# Defect formation energy and outward shift of the neighbours of point defects in crystals that contain potassium

Each row holds one of 9 point defects in crystals that contain potassium, with its defect formation energy and outward shift of the neighbours as calculated by PBEsol in the unnamed plane-wave code.

| crystal | crystal structure | defect | defect formation energy (eV) | mean outward shift of neighbours (Å) |
|---|---|---|---|---|
| K2Mg3Ga3 | R3m | Mg-on-Ga antisite (next to 4 Ga and 4 K), cell of 32 atoms | −0.046 | 0.0 |
| KMgP | P4/nmm | K vacancy, cell of 23 atoms | 1.977 | −0.1 |
| K3NbO8 | I-42m | O vacancy (5-fold site), cell of 23 atoms | −0.002 | −0.6 |
| KLaTaFeO6 | P4mm | O vacancy (site 4 of 4), cell of 29 atoms | 3.480 | −0.2 |
| K2SiF6 | Fm-3m | F vacancy, cell of 35 atoms | 6.299 | −0.1 |
| Rb3KH2F2 | I4/mmm | Rb vacancy (next to 4 F and 2 H), cell of 31 atoms | 3.204 | 0.2 |
| KAgTe | P4/nmm | Ag vacancy, cell of 23 atoms | 0.440 | 0.0 |
| KPd2O3 | R-3m | O vacancy, cell of 23 atoms | 2.257 | −0.1 |
| K2TaNbO6 | Pmm2 | O vacancy (site 5 of 5), cell of 29 atoms | 5.274 | 0.3 |

At 6.299 eV, the defect formation energy of the F vacancy in K2SiF6 is the highest in the table. The Mg-on-Ga antisite in K2Mg3Ga3 sits at the other end with −0.046 eV. The defect formation energy varies without any clear dependence on the outward shift of the neighbours.

Each defect energy describes a neutral defect whose atoms come from or go to the pure elements.